## Computed electron affinity and minimum direct gap for films that contain nitrogen

This table gives calculated electron affinity and minimum direct gap for 11 films that contain nitrogen. The calculations used AM05 and were run in SIESTA. The geometries come from an earlier relaxation with PBEsol.

```
crystal          crystal structure                    film  electron affinity (eV)  minimum direct gap (eV)
TaNO(001)                   P2_1/c                   5.1 Å                     4.7                    1.907
Ga3P2N(10-10)                    –  10 Å, N at the surface                     4.0                    0.869
Ga3AlN4(11-20)                P3m1                   4.7 Å                     3.9                    1.541
Zr2N2O(001)                      –   8 Å, O at the surface                     3.6                    2.008
AlGaB2N4(11-20)               P3m1                   4.3 Å                     3.3                    1.585
MgGeN2(100)                 Pna2_1                  11.0 Å                     3.2                    1.486
ZnSiN2(100)                 Pna2_1                   5.2 Å                     3.1                    2.656
ScInN2(11-20)                 P3m1                   7.1 Å                     2.9                    1.608
MgSiN2(100)                 Pna2_1                  13.2 Å                     2.2                    2.442
ScGaN2(100)                 Pmn2_1                  10.0 Å                     1.6                    2.685
HfNF(110)             half-Heusler                  16.3 Å                     1.5                    3.569
```

The largest minimum direct gap belongs to HfNF(110) (3.569 eV), the smallest to Ga3P2N(10-10) (0.869 eV). Crystals with a larger minimum direct gap generally have a smaller electron affinity. Against this tendency, the electron affinity of TaNO(001) is larger than that of MgGeN2(100), 4.7 eV as opposed to 3.2 eV, even though TaNO(001) has the larger minimum direct gap of the two (1.907 eV as opposed to 1.486 eV). Although the minimum direct gap of ZnSiN2(100) (2.656 eV) is close to that of ScGaN2(100) (2.685 eV), the two crystals differ markedly in electron affinity, with 3.1 eV and 1.6 eV.